**Films with (001) faces that contain oxygen and their ionisation energy, electron affinity and band gap**

The table below gives the ionisation energy, electron affinity and band gap of 10 films with (001) faces that contain oxygen. All values come from HSE06 calculations carried out in the unnamed plane-wave code. A relaxation with PBEsol precedes these calculations and fixes the crystal structures.

\begin{tabular}{lrrrrr}
\hline
crystal & crystal structure & film & ionisation energy (eV) & electron affinity (eV) & band gap (eV) \\
\hline
MgTaNbO6(001) & P-42\_1m & 9.2 Å & 8.771 & 5.46 & 3.3 \\
GdNbO4(001) & I4\_1/a & 11.0 Å & 8.194 & 2.94 & 5.3 \\
Ti2SO3(001) & – & 9 Å, S at the surface & 7.946 & 4.78 & 3.2 \\
LuGaO3(001) & C2/m & 6.0 Å & 7.371 & 3.80 & 3.6 \\
Ba2CuP2S2O6(001) & – & 13 Å, S at the surface & 7.154 & 5.81 & 1.3 \\
TiO2(001) & I4\_1/amd & 9.6 Å & 7.139 & 4.26 & 2.9 \\
ZrTiO4(001) & P2/c & 7.6 Å & 7.084 & 3.05 & 4.0 \\
LaBiO4(001) & – & 10 Å, O at the surface & 6.754 & 4.84 & 1.9 \\
Ba2CuP2O8(001) & – & 13 Å, O at the surface & 6.713 & 3.04 & 3.7 \\
La5Bi5S2O18(001) & – & 10 Å, S at the surface & 6.589 & 5.34 & 1.2 \\
\hline
\end{tabular}

GdNbO4(001) shows the largest band gap in the table (5.3 eV), while La5Bi5S2O18(001) shows the smallest (1.2 eV). The band gap and the electron affinity largely run against each other: where the band gap is larger, the electron affinity is usually smaller. MgTaNbO6(001) and TiO2(001) depart from the trend. With a band gap of 3.3 eV, MgTaNbO6(001) exceeds TiO2(001) (2.9 eV), yet the electron affinity of MgTaNbO6(001), 5.46 eV, is larger than that of TiO2(001), 4.26 eV. If we separate the 3 crystals that contain sulfur from the rest, their mean band gap is 1.9 eV, against 3.5 eV for the remainder.